# Volume per atom and maximum zone-centre phonon frequency without LO shift of crystals of the Cu3Au type that contain gold

All values in the table are calculated results: the volume per atom and maximum zone-centre phonon frequency without LO shift of 12 crystals of the Cu3Au type that contain gold, obtained with MACE-MPA-0 in MACE.

```
crystal  volume per atom (Å³)  max. phonon at Γ, no LO shift (cm⁻¹)
AuSn3                   25.02                                 94.46
Fe3Au                   13.52                                217.69
Cu3Au                   13.60                                202.21
InAu3                   18.95                                121.00
Co3Au                   12.68                                199.79
Au3Pd                   17.34                                151.55
AuPt3                   16.12                                163.15
Ni3Au                   12.67                                224.79
Zn3Au                   15.36                                147.00
Ti3Au                   16.82                                161.30
AuPd3                   16.06                                182.66
AuRh3                   15.00                                184.58
```

AuSn3 comes out with the largest volume per atom in the table, 25.02 Å³, while Ni3Au has the smallest, 12.67 Å³. In general, the maximum zone-centre phonon frequency without LO shift goes down as the volume per atom goes up, although not in every case. This does not hold for AuPt3 and Zn3Au, though: the volume per atom of AuPt3 is larger (16.12 Å³ compared with 15.36 Å³), yet its maximum zone-centre phonon frequency without LO shift is higher than that of Zn3Au (163.15 cm⁻¹ compared with 147.00 cm⁻¹).